**Table of maximum atomic spin moments for crystals that contain cobalt**

The following table gives maximum atomic spin moments for 11 crystals that contain cobalt. The values were obtained with rSCAN, as implemented in GPAW 26.7.0. The structures used here had been relaxed with PBEsol in a previous step. Mean atomic masses are obtained from the chemical formula, not from the calculations.

\begin{tabular}{lrrr}
\hline
crystal & structure & max. spin moment of an atom (μB) & mean atomic mass (u) \\
\hline
CoCuAgSn & F-43m & 1.524 & 87.26 \\
CoPd & CsCl type & 2.110 & 82.68 \\
TiNbCo8W2 & P3m1 & 1.639 & 81.66 \\
VCo2Sn & Heusler & 1.159 & 71.88 \\
TiVCo4Sn2 & P4/mmm & 1.201 & 71.50 \\
Co3InN & Pm-3m & 1.102 & 61.13 \\
VCo6Si3Ge3 & P6mm & 1.814 & 54.36 \\
TiCo6Si3Ge3 & P6mm & 0.434 & 54.12 \\
TiCo6Si3Ge3 & P3m1 & 0.421 & 54.12 \\
Mn2Al3Co & P4/mmm & 2.618 & 41.63 \\
Al2CoO4 & spinel & 2.538 & 25.27 \\
\hline
\end{tabular}

For these crystals, the mean atomic mass and the maximum atomic spin moment appear unrelated. VCo6Si3Ge3 and TiCo6Si3Ge3 (P3m1) have almost the same mean atomic mass (54.36 u and 54.12 u) but clearly different maximum atomic spin moment (1.814 μB and 0.421 μB). Of the crystals in the table, 4 contain titanium. Their mean maximum atomic spin moment is 0.924 μB, while the others average 1.838 μB.